Calculations with PET-OMat-S in UPET 0.3.1 supplied the substitution energy and distance to the site's neighbours for the 15 point defects in crystals that contain indium listed here.

```
crystal,crystal structure,defect,substitution energy (eV),mean distance to neighbours (Å)
ScAl2InN4,I-4,"Ge-doped, cell of 32 atoms",0.12,1.9565
In2BP2N,P3m1,"Si-doped, cell of 24 atoms",-0.63,1.7624
In4SbP3,P-43m,"N-doped, cell of 32 atoms",1.41,2.2746
GaInAsP,I2_12_12_1,"Se-doped, cell of 32 atoms",-0.30,2.6723
In4As3P,R3m,"C-doped, cell of 32 atoms",3.11,2.2616
In7As4P3,R3,"Sn-doped, cell of 28 atoms",1.28,2.7837
Al5In3P8,Cm,"Ga-doped, cell of 32 atoms",0.45,2.4046
GaIn2P3,I-4m2,"Cd-doped, −1% biaxial strain in the (001) plane, cell of 30 atoms",0.94,2.5606
Al3InAs3P,Cm,"Mg-doped, cell of 32 atoms",-0.14,2.5891
ScAl2InS6,R3,"Ge-doped, cell of 40 atoms",2.38,2.5684
In6SbAs2P3,P31m,"Sn-doped, cell of 36 atoms",0.31,2.6766
In5As2P3,Imm2,"Pb-doped, cell of 30 atoms",1.06,2.7261
In4Sb3As,P3m1,"Sn-doped, cell of 32 atoms",0.32,2.8406
AlIn2Sb2As,P3m1,"Pb-doped, +2% biaxial strain in the (0001) plane, cell of 24 atoms",0.75,2.8896
InAg,WC type,"Cu-doped, cell of 36 atoms",0.31,3.1102
```

The substitution energy ranges from −0.63 eV for Si-doped In2BP2N to 3.11 eV for C-doped In4As3P. The substitution energy does not appear to follow the distance to the site's neighbours in any recognisable way here. A close match in distance to the site's neighbours does not guarantee a close match in substitution energy. N-doped In4SbP3 and C-doped In4As3P lie at 2.2746 Å and 2.2616 Å in the one, yet at 1.41 eV and 3.11 eV in the other. The defect energies apply to neutral defects, with atoms exchanged with the pure elements.